Below are 10 crystals with the antifluorite structure with their band gap and density. The values were calculated with PBEsol, using the unnamed plane-wave code.

```
crystal	band gap (eV)	density (g/cm³)
Li2O	4.89	2.1
Be2C	1.08	2.5
K2Te	2.16	2.6
Na2Te	2.02	3.0
Rb2Te	1.90	3.3
Mg2Sn	0.00	3.6
Ge2Sn	0.00	5.9
Al2Pt	0.00	8.1
Tl2O	0.00	10.6
Ta2Si	0.00	12.1
```

In most cases, the crystal with the larger band gap has the lower density. Not every pair follows the tendency. Na2Te has a larger band gap than Be2C (2.02 eV against 1.08 eV), yet its density of 3.0 g/cm³ is higher than the 2.5 g/cm³ of Be2C. Down one group, with the rest of the formula fixed, the band gap has no consistent direction: Na2Te 2.02 eV, K2Te 2.16 eV, Rb2Te 1.90 eV.